## Table of lattice parameter a and band gap for crystals of space group R-3c that contain oxygen

Here I collect 13 crystals of space group R-3c that contain oxygen and give their lattice parameter a and band gap, each calculated with WC using SIESTA.

| crystal | a (Å) | band gap (eV) |
|---|---|---|
| LuBO3 | 4.91 | 5.019 |
| SrTiO3 | 5.52 | 1.921 |
| ZnCO3 | 4.67 | 3.757 |
| SrHfO3 | 5.78 | 4.045 |
| SrZrO3 | 5.82 | 3.597 |
| CaCO3 | 4.99 | 4.976 |
| NbCuO3 | 5.19 | 0.356 |
| LaGaO3 | 5.55 | 3.479 |
| YScO3 | 5.62 | 3.719 |
| AlBiO3 | 5.38 | 2.342 |
| ScInO3 | 5.52 | 1.798 |
| Rh2O3 | 5.14 | 0.592 |
| ScBiO3 | 5.75 | 1.947 |

- There is no clear tendency linking the lattice parameters a and the band gaps of these crystals.
- The series SrTiO3 1.921 eV, SrZrO3 3.597 eV, SrHfO3 4.045 eV differs in a single element, taken from successive rows of one group, and the band gap grows from each member to the next.
- The band gap ranges from 0.356 eV for NbCuO3 to 5.019 eV for LuBO3.